Using PBEsol as implemented in the unnamed code, the substitution energy, gap between filled and empty levels and distance to the site's neighbours were calculated for 12 sulfur-doped crystals. The results are shown below.

```
crystal     crystal structure                     defect  substitution energy (eV)  gap between filled and empty levels (eV)  mean distance to neighbours (Å)
Mg2GaCuSe4              I-42m  S-doped, cell of 40 atoms                    -0.350                                      0.97                             2.38
Cd8Te3Se5                  Cm  S-doped, cell of 32 atoms                    -0.061                                      0.13                             2.57
KNbO3                    P4mm  S-doped, cell of 40 atoms                     4.087                                      0.94                             2.33
LiNbO3                    R-3  S-doped, cell of 40 atoms                     3.487                                      2.84                             2.39
ScVO4                I4_1/amd  S-doped, cell of 36 atoms                     3.967                                      1.93                             2.04
CaV2O6                   C2/m  S-doped, cell of 54 atoms                     2.829                                      2.04                             2.06
Sr5TeSe4                 I4/m  S-doped, cell of 40 atoms                    -0.162                                      1.91                             3.07
MgWO4                    P2/c  S-doped, cell of 24 atoms                     4.323                                      2.28                             2.17
InCuSe2                 I-42d  S-doped, cell of 32 atoms                    -0.200                                      0.00                             2.39
ZrO2                   Pca2_1  S-doped, cell of 24 atoms                     4.630                                      2.89                             2.43
AlGa3P2N2                  Cm  S-doped, cell of 32 atoms                    -0.093                                      0.00                             2.39
In3P2N                   P3m1  S-doped, cell of 24 atoms                    -2.322                                      0.00                             2.67
```

An almost equal gap between filled and empty levels does not guarantee a similar substitution energy. S-doped ScVO4 and S-doped Sr5TeSe4 have gaps between filled and empty levels of 1.93 eV and 1.91 eV, yet substitution energies of 3.967 eV and -0.162 eV. As a rule, the gap between filled and empty levels and the substitution energy rise together here, although the rule need not hold for every pair. Not every pair follows this. Although S-doped Mg2GaCuSe4 has a larger gap between filled and empty levels than S-doped AlGa3P2N2 (0.97 eV against 0.00 eV), its substitution energy is lower (-0.350 eV against -0.093 eV). These are neutral defects. Their energies are for exchange of atoms with the pure elements.